The following table contains the density and volume per atom of 11 crystals that contain gadolinium. These values were obtained by calculation with SevenNet-l3i5, run in SevenNet 0.13.0. The mean atomic mass did not come from the calculations. It was obtained directly from the formula of each crystal.

| crystal | density (g/cm³) | volume per atom (Å³) | mean atomic mass (u) |
|---|---|---|---|
| GdNbSe4 (C2/c) | 6.11 | 25.6 | 94.3 |
| GdS (rock salt) | 7.14 | 22.0 | 94.7 |
| Gd2TeO2 (I4/mmm) | 7.79 | 20.2 | 94.8 |
| Gd8SeS3O8 (P-3m1) | 7.36 | 17.6 | 78.1 |
| Gd2O3 (R-3c) | 7.71 | 15.6 | 72.5 |
| LaGdO3 (P3m1) | 7.34 | 15.6 | 68.8 |
| GdOF (R-3m) | 7.52 | 14.2 | 64.1 |
| GdCo5 (P6/mmm) | 8.98 | 13.9 | 75.3 |
| GdNbO4 (C2/c) | 6.62 | 13.1 | 52.4 |
| GdScO3 (P3m1) | 6.39 | 13.0 | 50.0 |
| GdTaO4 (P2/c) | 8.58 | 13.0 | 67.0 |

A mean volume per atom of 15.3 Å³ was found for the 8 crystals that contain oxygen, against 20.5 Å³ for the rest. On the whole, where the volume per atom was larger, the mean atomic mass was higher too. Compared with Gd2TeO2, GdNbSe4 had a larger volume per atom, 25.6 Å³ against 20.2 Å³, and yet a lower mean atomic mass, 94.3 u against 94.8 u, contrary to the tendency. LaGdO3 and GdCo5 formed another exception. Even though LaGdO3 showed a larger volume per atom than GdCo5 (15.6 Å³ and 13.9 Å³), the mean atomic mass calculated for LaGdO3, 68.8 u, was lower than the 75.3 u calculated for GdCo5.